Survey of density, formation energy and mean nearest-neighbour distance in crystals that contain tungsten

Each row gives the calculated density, formation energy and mean nearest-neighbour distance for one of 9 crystals that contain tungsten. The calculations used PBEsol, run in VASP.

```
crystal,density (g/cm³),formation energy (eV/atom),mean nearest-neighbour distance (Å)
Ba3WSe6 (Fm-3m),5.6,-1.06,2.79
ZrWN2O2 (C2/m),6.7,-1.75,1.94
ReW3O12 (P4/mmm),7.0,-2.05,1.89
VWO4 (Pc),8.0,-2.26,1.92
HfWGe2O8 (Cmm2),8.2,-2.19,1.94
V3WAs4 (P-3m1),8.8,-0.38,2.48
TaWSi4 (P4/nmm),9.5,-0.48,2.62
W3Mo4 (C2/m),14.3,0.00,2.72
TaW6 (R-3),19.1,-0.05,2.73
```

Crystals with a higher density tend to have a higher formation energy as well. Compare VWO4 and Ba3WSe6. The density is higher for VWO4 (8.0 g/cm³) than for Ba3WSe6 (5.6 g/cm³), while the formation energy is lower for VWO4 (-2.26 eV/atom) than for Ba3WSe6 (-1.06 eV/atom). Averaged over the 4 crystals that contain oxygen, the density is 7.5 g/cm³. The remaining crystals average 11.5 g/cm³.